### Mean nearest-neighbour distance and band gap computed for a set of films that contain gallium

Using PBE in GPAW, we computed the mean nearest-neighbour distance and band gap of 12 films that contain gallium. The table summarizes these results.

```
crystal          crystal structure    film  mean nearest-neighbour distance (Å)  band gap (eV)
GaCo2Sn(110)                P4/mmm   4.3 Å                                 2.55           0.00
CaGa2(10-10)              P6_3/mmc   7.8 Å                                 2.87           0.00
Ga4InAs5(100)                 Imm2   8.3 Å                                 2.50           1.06
LiGaS2(11-20)                  R3m   3.6 Å                                 2.35           3.25
GaCo(110)                CsCl type  10.2 Å                                 2.46           0.00
GaB2As3(100)                  Imm2   7.2 Å                                 2.13           0.50
Ta2Ga3(100)                   P4/m  22.4 Å                                 2.69           0.00
GaCuSe2(110)                 I-42d   8.1 Å                                 2.39           0.99
AlGa2As3(11-20)               P3m1   4.1 Å                                 2.43           1.74
GaAs(001)                     Pa-3  10.6 Å                                 2.45           0.55
Ga3Sn(010)                      Cm   7.8 Å                                 2.61           0.00
Al3Ga(100)                  P2_1/m  13.3 Å                                 2.82           0.00
```

We observe an inverse trend between the mean nearest-neighbour distance and the band gap. Exceptions may occur. Ga4InAs5(100) and GaB2As3(100) form an exception. Ga4InAs5(100) leads in mean nearest-neighbour distance, with 2.50 Å against 2.13 Å. Its band gap is larger nonetheless, with 1.06 eV against 0.50 eV. Among these crystals, the mean nearest-neighbour distance is largest for CaGa2(10-10) (2.87 Å). It is smallest for GaB2As3(100) (2.13 Å).